For 12 films with (001) faces, the table gives minimum direct gap and electron affinity. Everything in it was computed with PBE in GPAW 26.7.0.

```
crystal	crystal structure	film	minimum direct gap (eV)	electron affinity (eV)
BaF2(001)	Pnma	8.0 Å	6.0	1.058
Hf5S2O8(001)	–	13 Å, S at the surface	2.7	4.183
SnF2(001)	P4_12_12	8.5 Å	4.4	1.987
TiS2(001)	Fd-3m	4.9 Å	0.9	5.274
LuNbO4(001)	P2_1	5.3 Å	2.7	1.522
AlBiO3(001)	C2/m	13.5 Å	1.7	3.437
KF(001)	–	14 Å, K at the surface	5.2	0.807
Sn(001)	diamond	5.0 Å, H-capped	1.6	3.882
HfSiO4(001)	P2_1/c	10.0 Å	3.3	2.540
ZrTiO4(001)	P2/c	5.2 Å	3.0	3.210
Si3Ge(001)	P2/m	6.8 Å, H-capped	1.1	3.592
Si(001)	C2/m	17.4 Å, H-capped	1.0	4.073
```

Broadly, the crystals with a larger electron affinity are the ones with a smaller minimum direct gap, though there are exceptions. It doesn't hold for Hf5S2O8(001) and Si3Ge(001). With 4.183 eV against 3.592 eV, Hf5S2O8(001) has the larger electron affinity of the two, yet its minimum direct gap (2.7 eV) is larger than that of Si3Ge(001) (1.1 eV). For the 3 crystals that contain fluorine, the mean electron affinity is 1.284 eV. For all the others it is 3.524 eV. TiS2(001) has the largest electron affinity in the table (5.274 eV), and KF(001) has the smallest electron affinity (0.807 eV).